Crystals of space group Pm: mean nearest-neighbour distance, shear modulus and Poisson's ratio

Using UPET 0.3.1 with PET-OMat-S, the mean nearest-neighbour distance, shear modulus and Poisson's ratio were calculated for 9 crystals of space group Pm. The table shows the results. Keep in mind that some of these crystals exist only on paper. Whether each of them can be made is not something these calculations tell us.

```
crystal        mean nearest-neighbour distance (Å)  shear modulus (GPa)  Poisson's ratio
CuAg3P4Se4                                  2.3064                 16.2             0.36
Nb3Ru3Si2GeSn                               2.4858                 54.8             0.34
Ti2V2PdSi3                                  2.4729                 57.9             0.33
CoPt2IrSi4                                  2.3810                 87.5             0.30
Zn7CdTe4Se2S2                               2.5284                 22.4             0.30
Zn4TeSe2S                                   2.4474                 25.5             0.29
AlIn7Sb2As6                                 2.6539                 24.0             0.28
HfTi2WSi4                                   2.5091                 95.4             0.26
CaY2TeSe3                                   2.8942                 24.6             0.23
```

In most cases, a crystal with a higher Poisson's ratio has a smaller mean nearest-neighbour distance. Compare Nb3Ru3Si2GeSn with CoPt2IrSi4. The Poisson's ratio of Nb3Ru3Si2GeSn is higher (0.34 against 0.30), while its mean nearest-neighbour distance is larger (2.4858 Å against 2.3810 Å). Looking at the mean nearest-neighbour distance column, the largest value belongs to CaY2TeSe3 (2.8942 Å) and the smallest to CuAg3P4Se4 (2.3064 Å).